**Crystals of four elements, calculated minimum optical phonon frequency and density**

Below are minimum optical phonon frequency and density of 21 crystals of four elements. All values were calculated with r2SCAN in the unnamed plane-wave code.

```
crystal      structure  min. optical phonon at Γ (cm⁻¹)  density (g/cm³)
CdCo6Cu2Si3       Cmmm                              132              8.4
Hf2SiGeO8        I-4m2                              129              7.2
Sc3AlInN5          R3m                              104              5.2
ZnAlInO4           R3m                               96              5.8
Li2CdSiS4          I-4                               90              2.8
Al6SbAs3P2          Cm                               80              3.4
Ga4SbAs2P         Pmm2                               63              5.1
Al2GaIn2N5         R3m                               61              5.6
Al2Ga2InAs5       Imm2                               53              4.7
ZnCdTeSe          Pmm2                               48              5.6
HfTi2Pb3O9          Cm                               40              8.7
ZnAg2SiS4       Pmn2_1                               35              4.4
Tl2CuAgTe4         I-4                               33              6.8
AlGaIn2Sb4         R3m                               31              5.3
ZnHgTeSe          P3m1                               24              6.8
TaGaCd2Bi4        Pmm2                               17              7.7
Cd3Hg2Se2S3        R3m                               16              6.1
GaAuTeSe        P4/mmm                              -75              8.8
CaZr2SnO6       P4/mmm                             -187              5.2
YNbPb2O6         Fm-3m                             -194              7.8
LaScAl2O6        I-42m                             -210              5.4
```

The density is highest for GaAuTeSe, at 8.8 g/cm³, and lowest for Li2CdSiS4, at 2.8 g/cm³. In this table the minimum optical phonon frequency and the density show no clear relation. Mean density: 4.4 g/cm³ for the 3 crystals that contain arsenic, 6.3 g/cm³ for the rest.

A negative frequency in the table marks an imaginary mode. Such a mode means the structure is unstable as given.